### Maximum gap near the Fermi level, distance to the site's neighbours and change in volume per atom of point defects in crystals that contain phosphorus

For each of 15 point defects in crystals that contain phosphorus, the table shows the maximum gap near the Fermi level, distance to the site's neighbours and change in volume per atom. These figures were computed with PBEsol, using GPAW 26.7.0.

| crystal | crystal structure | defect | max. gap near the Fermi level (eV) | mean distance to neighbours (Å) | change in volume (%) |
|---|---|---|---|---|---|
| Al2BP3 | P3m1 | Pb-doped, cell of 24 atoms | 0.3 | 2.588 | 2.4 |
| NiSi3P4 | I-42m | Au-doped, cell of 32 atoms | 0.3 | 2.364 | 1.9 |
| Mg2PBr | Cm | 25% Se, −3% biaxial strain in the (11-20) plane | 0.4 | 2.586 | 1.4 |
| Al2SbP | P-4m2 | Si-doped, cell of 32 atoms | 0.4 | 2.454 | -0.7 |
| AlGa3As3P | Cm | 16.7% Ge | 0.5 | 2.501 | 1.2 |
| Al2InAsP2 | P3m1 | 25% Se | 0.6 | 2.593 | 3.9 |
| Ga3As2P | P3m1 | Zn-doped, cell of 24 atoms | 0.6 | 2.395 | -0.6 |
| Al3As2P | P3m1 | 16.7% Sn | 0.7 | 2.671 | 4.6 |
| Al2In3AsP4 | Cm | Pb-doped, cell of 30 atoms | 0.7 | 2.701 | 1.4 |
| Al2AsP | R3m | Ge-doped, cell of 28 atoms | 0.9 | 2.443 | 0.3 |
| Al4AsP3 | Pm | 12.5% Ge | 1.0 | 2.413 | 0.0 |
| AlIn3P4 | R3m | Zn-doped, cell of 32 atoms | 1.0 | 2.406 | -0.4 |
| AlInP2 | P3m1 | 11.1% Zn | 1.2 | 2.398 | -0.5 |
| CdSiP2 | I-42d | 10% Zn | 1.2 | 2.394 | -1.1 |
| AlP | wurtzite | 5.56% Sn | 1.4 | 2.546 | 1.2 |

Pb-doped Al2In3AsP4 has the largest distance to the site's neighbours in the table, 2.701 Å. The smallest distance to the site's neighbours belongs to Au-doped NiSi3P4, at 2.364 Å. In most pairs of crystals, the one with the larger change in volume per atom also has the larger distance to the site's neighbours. Au-doped NiSi3P4 and Si-doped Al2SbP go against this. Although Au-doped NiSi3P4 has the larger change in volume per atom of the two (1.9 % and -0.7 %), its distance to the site's neighbours of 2.364 Å is smaller than the 2.454 Å of Si-doped Al2SbP.